Calculated band gaps of crystals of three elements

For 9 crystals of three elements, we calculated the band gaps using r2SCAN+D3(BJ) as implemented in GPAW, and the results are collected here. Structural relaxation was done separately, with PBE. The mean atomic mass is not a calculated result but follows directly from the formula.

```
crystal,band gap (eV),mean atomic mass (u)
Al2InN3 (Cm),2.3,35
AlIn5N6 (P3m1),0.3,57
GaPO4 (P3_121),5.1,27
ZnBe4Ag (F-43m),0.0,35
Cd4TeSe3 (P3m1),0.5,102
Si2GeO6 (C2),5.3,25
BaPbO3 (Imma),0.3,79
Al3SiB5 (Amm2),0.0,18
Zn3CdSe4 (P-43m),1.4,78
```

No clear trend links the band gap to the mean atomic mass within this table. The mean band gap comes to 3.6 eV across the 3 crystals that contain oxygen, and to 0.8 eV across the others.